We calculate the lattice parameter b and minimum direct gap of 6 crystals of space group Ibam. We use vdW-DF-cx and run the calculations in SIESTA 5.4.2. The table below shows the results.

```
crystal	b (Å)	minimum direct gap (eV)
GeSe2	9.234	0.759
SnSe2	9.446	1.245
SiSe2	9.411	1.823
Ba2I2O	13.974	3.496
Ba2Br2O	13.118	3.510
Ba2Cl2O	12.385	3.756
```

As a rule, a larger minimum direct gap comes with a larger lattice parameter b. The rule is a tendency, not a law. Ba2I2O has a minimum direct gap of 3.496 eV and a lattice parameter b of 13.974 Å. Ba2Cl2O has a larger minimum direct gap, 3.756 eV. Its lattice parameter b, 12.385 Å, is nonetheless smaller. This pair goes against the trend. Group the crystals. Those that contain selenium (3 of them) average 1.276 eV in minimum direct gap. The remaining ones average 3.587 eV. The minimum direct gap of Ba2Cl2O is 3.756 eV. This is the largest value here. The smallest value belongs to GeSe2, at 0.759 eV. Replace one element by the next one down its group: Ba2Cl2O 3.756 eV, Ba2Br2O 3.510 eV, Ba2I2O 3.496 eV. The minimum direct gap decreases at each step.